Calculations with WC in GPAW 26.7.0 gave the band gaps shown here. The table contains 9 crystals of space group Pmc2_1. These calculations start from structures relaxed with r2SCAN. Unlike the other columns, the mean atomic mass is fixed by the formula.

```
crystal	band gap (eV)	mean atomic mass (u)
Ni2SiGe	0.000	54.53
Cd2SeS	0.672	83.96
TaNbO5	2.719	50.55
MgZnO2	2.039	30.42
CuAgP2Se2	0.000	65.22
TaSbO5	0.331	54.67
ZrTiO4	2.774	33.85
VCrAs2	0.000	63.20
TaVO5	1.732	44.56
```

A mean band gap of 1.919 eV holds for the 5 crystals that contain oxygen. The remaining crystals give a mean of 0.168 eV. The band gap and the mean atomic mass tend to move in opposite directions. Where the band gap is larger, the mean atomic mass is mostly lower. Cd2SeS and Ni2SiGe go against this tendency. Cd2SeS has the larger band gap of the two (0.672 eV against 0.000 eV). Yet its mean atomic mass is higher (83.96 u against 54.53 u).